The following table holds calculated density and mean nearest-neighbour distance for 7 crystals that contain bismuth. The calculations used vdW-DF3-opt1 and were run in Quantum ESPRESSO 7.5. Unlike the other columns, the mean atomic mass is taken from the formula, not from the calculations.

| crystal | structure | density (g/cm³) | mean atomic mass (u) | mean nearest-neighbour distance (Å) |
|---|---|---|---|---|
| AlGa3Bi3N | Pmm2 | 7.24 | 109.64 | 2.49 |
| AlGa3Bi3P | Pmm2 | 6.47 | 111.76 | 2.62 |
| AlGa3Bi3As | Pmm2 | 6.62 | 117.25 | 2.65 |
| AlGaBi2 | I-42d | 6.66 | 128.67 | 2.75 |
| ScGeBiTe4 | I-4m2 | 6.39 | 119.57 | 2.93 |
| Bi2TeSe2 | R3m | 7.76 | 140.70 | 2.98 |
| GeBi2Te4 | I-4m2 | 7.22 | 143.00 | 3.02 |

No crystal here exceeds GeBi2Te4 in mean nearest-neighbour distance, and none falls below AlGa3Bi3N. On the whole, a larger mean nearest-neighbour distance goes with a higher mean atomic mass. ScGeBiTe4 and AlGaBi2 go against this tendency: ScGeBiTe4 has the larger mean nearest-neighbour distance of the two (2.93 Å against 2.75 Å), yet its mean atomic mass, 119.57 u, is lower than that of AlGaBi2, 128.67 u. Along AlGa3Bi3N 2.49 Å, AlGa3Bi3P 2.62 Å, AlGa3Bi3As 2.65 Å, where a single element moves down its group, the mean nearest-neighbour distance grows at every step.